**Volume per atom, density and formation energy across a set of crystals of space group P4mm that contain silver**

For this exercise we calculated the volume per atom, density and formation energy of 10 crystals of space group P4mm that contain silver with PBE, using Quantum ESPRESSO, and collected the results in the table. The column with the mean atomic mass comes straight from the formula, not from the calculations.

| crystal | volume per atom (Å³) | mean atomic mass (u) | density (g/cm³) | formation energy (eV/atom) |
|---|---|---|---|---|
| BaYCuAgO5 | 13.997 | 53.07 | 6.3 | -1.6783 |
| MnGaNiAg | 14.224 | 72.81 | 8.5 | -0.0363 |
| InAg | 21.667 | 111.34 | 8.5 | 0.0204 |
| SrYCuAgO5 | 13.756 | 47.55 | 5.7 | -1.6620 |
| Ti7Al4Ag3 | 16.594 | 54.76 | 5.5 | -0.2205 |
| Hf2CdAg | 20.887 | 144.31 | 11.5 | -0.1212 |
| Al3FeNi3Ag | 12.564 | 52.59 | 7.0 | -0.3648 |
| CoCu2Ag3 | 14.721 | 84.94 | 9.6 | 0.1705 |
| TiAlCoAg | 14.639 | 60.41 | 6.9 | -0.2677 |
| TiAgRuW | 16.225 | 110.16 | 11.3 | 0.0348 |

- No crystal in the table exceeds InAg in volume per atom (21.667 Å³), and none falls below Al3FeNi3Ag (12.564 Å³).
- In most cases, the crystal with the larger volume per atom also has the higher mean atomic mass.
- Compare Ti7Al4Ag3 with MnGaNiAg. Although Ti7Al4Ag3 has the larger volume per atom of the two (16.594 Å³ against 14.224 Å³), its mean atomic mass of 54.76 u is lower than the 72.81 u of MnGaNiAg.